The table lists 10 point defects in crystals that contain potassium with their substitution energy and maximum gap near the Fermi level. We calculate all values with PBE in VASP.

```json
[
  {"crystal": "KNbF6", "crystal structure": "P4_2/mcm", "defect": "Sn-doped, cell of 32 atoms", "substitution energy (eV)": 7.795, "max. gap near the Fermi level (eV)": 5.341},
  {"crystal": "K2NbSbO6", "crystal structure": "Fm-3m", "defect": "Sn-doped, cell of 40 atoms", "substitution energy (eV)": 6.251, "max. gap near the Fermi level (eV)": 1.297},
  {"crystal": "KO", "crystal structure": "P-62m", "defect": "N-doped, cell of 36 atoms", "substitution energy (eV)": 3.192, "max. gap near the Fermi level (eV)": 0.810},
  {"crystal": "K2PtCl4", "crystal structure": "P4/mmm", "defect": "S-doped, cell of 28 atoms", "substitution energy (eV)": 1.899, "max. gap near the Fermi level (eV)": 1.098},
  {"crystal": "KMgAs", "crystal structure": "Pmmn", "defect": "Ag-doped, −3% biaxial strain in the (100) plane, cell of 24 atoms", "substitution energy (eV)": 1.701, "max. gap near the Fermi level (eV)": 1.093},
  {"crystal": "CsKF2", "crystal structure": "P4/mmm", "defect": "Tl-doped, cell of 32 atoms", "substitution energy (eV)": 1.687, "max. gap near the Fermi level (eV)": 4.529},
  {"crystal": "KAuF4", "crystal structure": "I4/mcm", "defect": "Cl-doped, cell of 24 atoms", "substitution energy (eV)": 1.454, "max. gap near the Fermi level (eV)": 2.253},
  {"crystal": "KNaTa2O6", "crystal structure": "P4/mmm", "defect": "Nb-doped, cell of 30 atoms", "substitution energy (eV)": 0.624, "max. gap near the Fermi level (eV)": 2.001},
  {"crystal": "KCaCO3F", "crystal structure": "P-6m2", "defect": "Rb-doped, cell of 28 atoms", "substitution energy (eV)": 0.147, "max. gap near the Fermi level (eV)": 4.354},
  {"crystal": "CsKGaAgF6", "crystal structure": "F-43m", "defect": "Rb-doped, cell of 40 atoms", "substitution energy (eV)": -0.060, "max. gap near the Fermi level (eV)": 2.336}
]
```

At the top of the substitution energy scale stands Sn-doped KNbF6, with 7.795 eV. At the bottom stands Rb-doped CsKGaAgF6, with −0.060 eV. Compare the substitution energy with the maximum gap near the Fermi level. No clear trend links them in this set. Ag-doped KMgAs and Tl-doped CsKF2 match closely in substitution energy, at 1.701 eV and 1.687 eV. In maximum gap near the Fermi level they differ clearly, with 1.093 eV and 4.529 eV.